**Change in volume per atom and distance to the site's neighbours for a set of gallium-doped crystals that contain oxygen**

This table collects change in volume per atom and distance to the site's neighbours for 6 gallium-doped crystals that contain oxygen, each calculated with PBE+D3(BJ) in VASP.

```
crystal	crystal structure	defect	change in volume (%)	mean distance to neighbours (Å)
MgAl2SiO6	P-3m1	Ga-doped, cell of 40 atoms	-0.20	2.0012
Hg2SiO4	Fddd	Ga-doped, cell of 28 atoms	-0.43	1.8663
CdH2O2	P-3m1	Ga-doped, cell of 45 atoms	-0.31	2.0356
ZnSn2O3	P2_1/m	Ga-doped, cell of 24 atoms	-1.46	2.0528
SnO	P4/nmm	Ga-doped, cell of 32 atoms	-2.35	2.1694
ZnAl2SiO6	P-3m1	Ga-doped, cell of 40 atoms	-2.88	2.0373
```

As a rule, the entries with a larger change in volume per atom are those with a smaller distance to the site's neighbours. The trend does not hold for Ga-doped MgAl2SiO6 and Ga-doped Hg2SiO4. Although the change in volume per atom of Ga-doped MgAl2SiO6 is larger (-0.20 % versus -0.43 %), its distance to the site's neighbours is larger (2.0012 Å versus 1.8663 Å). The change in volume per atom is largest for Ga-doped MgAl2SiO6 and smallest for Ga-doped ZnAl2SiO6, at -0.20 % and -2.88 % respectively.